These are my r2SCAN+D4 results from the unnamed code for 10 point defects in crystals that contain magnesium, listing the change in volume per atom, distance to the site's neighbours and maximum gap near the Fermi level of each.

```
crystal      crystal structure                      defect  change in volume (%)  mean distance to neighbours (Å)  max. gap near the Fermi level (eV)
MgSiP2                   I-42d  Sb-doped, cell of 64 atoms                   1.2                           2.5341                               1.571
MgO                  rock salt   F-doped, cell of 32 atoms                   3.5                           2.2106                               5.175
Mg2ZnO3                  P-3m1  Li-doped, cell of 54 atoms                  -0.6                           2.1531                               4.212
MgZnH4O4                  C2/m  Ga-doped, cell of 40 atoms                   4.8                           2.0240                               2.882
MgS                  rock salt                    6.25% As                   1.3                           2.6457                               2.812
MgZnCd2S4                   Pm                    6.25% Cl                   1.7                           2.6640                               2.168
Mg2SiO4                 spinel  As-doped, cell of 28 atoms                   9.1                           2.1438                               1.191
MgZn4Te2Se3                 Cm                    16.7% As                  -0.3                           2.3960                               1.774
MgSe                  wurtzite  Na-doped, cell of 36 atoms                   1.4                           2.7845                               3.267
Mg2BiAsO6                 Cmcm   S-doped, cell of 40 atoms                   3.4                           2.4765                               3.308
```

The maximum gap near the Fermi level ranges from 1.191 eV for As-doped Mg2SiO4 up to 5.175 eV for F-doped MgO. As far as I can tell, the maximum gap near the Fermi level doesn't follow the distance to the site's neighbours here, in either direction.